The table lists 9 films with (100) faces. For each, it gives the ionisation energy, surface energy, electron affinity and band gap. The values were calculated with PBE in VASP.

| crystal | crystal structure | film | ionisation energy (eV) | surface energy (J/m²) | electron affinity (eV) | band gap (eV) |
|---|---|---|---|---|---|---|
| K2PdAs2(100) | Cmcm | 6.6 Å | 1.809 | 0.2 | 1.3 | 0.49 |
| Mg6SiGeSn(100) | Imm2 | 9.2 Å | 3.783 | 0.7 | 3.4 | 0.39 |
| Ga3Sb2As(100) | Imm2 | 6.4 Å | 4.726 | 0.5 | 4.5 | 0.19 |
| As2Te3(100) | C2/m | 20.9 Å | 4.796 | 0.0 | 4.3 | 0.50 |
| Ga2In3As2P3(100) | Imm2 | 8.3 Å | 5.012 | 0.5 | 4.0 | 1.04 |
| GaIn2As2P(100) | I-4m2 | 4.2 Å | 5.127 | 0.4 | 3.8 | 1.31 |
| Zn2CdO3(100) | C2 | 10.2 Å | 5.620 | 0.8 | 4.9 | 0.73 |
| Zn3SO2(100) | Imm2 | 6.9 Å | 6.065 | 0.5 | 4.3 | 1.79 |
| ZnSiO3(100) | C2/m | 5.0 Å | 6.508 | 1.1 | 4.5 | 2.01 |

Band gap and ionisation energy tended to rise together. A larger band gap usually came with a higher ionisation energy. Compare K2PdAs2(100) with Ga3Sb2As(100). The band gap of K2PdAs2(100) was 0.49 eV, that of Ga3Sb2As(100) was 0.19 eV. The ionisation energy came to 1.809 eV and 4.726 eV. So the ionisation energy of K2PdAs2(100) was lower, against the tendency. The mean band gap was 1.51 eV for the 3 crystals that contain oxygen. It was 0.65 eV for all other crystals.